## Band gaps across a set of crystals of space group R3m

What follows is a table of 8 crystals of space group R3m together with their band gaps. The values are not measured but calculated, using WC as implemented in Quantum ESPRESSO 7.5. It should be said that the structures were not relaxed in these calculations but had been relaxed beforehand with PBEsol. Unlike the other columns, the mean atomic mass requires no calculation of this kind, since it is fixed by the formula alone.

| crystal | mean atomic mass (u) | band gap (eV) |
|---|---|---|
| TiSiC2 | 24.99 | 1.2 |
| ZrSiC2 | 35.83 | 0.9 |
| Ga2CdO4 | 45.12 | 1.4 |
| Al2SbP | 51.67 | 0.3 |
| HfSiC2 | 57.65 | 1.2 |
| AlGa4Sb3P2 | 73.31 | 0.0 |
| GaBSb2 | 81.01 | 0.0 |
| TaWCN | 97.70 | 0.0 |

A tendency can be seen between the two properties, in that a higher mean atomic mass usually comes with a smaller band gap. The tendency does not hold everywhere. Compared with TiSiC2, Ga2CdO4 has the higher mean atomic mass (45.12 u against 24.99 u) but a band gap that is larger, 1.4 eV against 1.2 eV.

Grouping the crystals shows a mean band gap of 0.1 eV for the 3 that contain antimony, set against 0.9 eV for all the others. The band gap shows no consistent trend along the series TiSiC2 1.2 eV, ZrSiC2 0.9 eV, HfSiC2 1.2 eV, in which one element descends its group of the periodic table.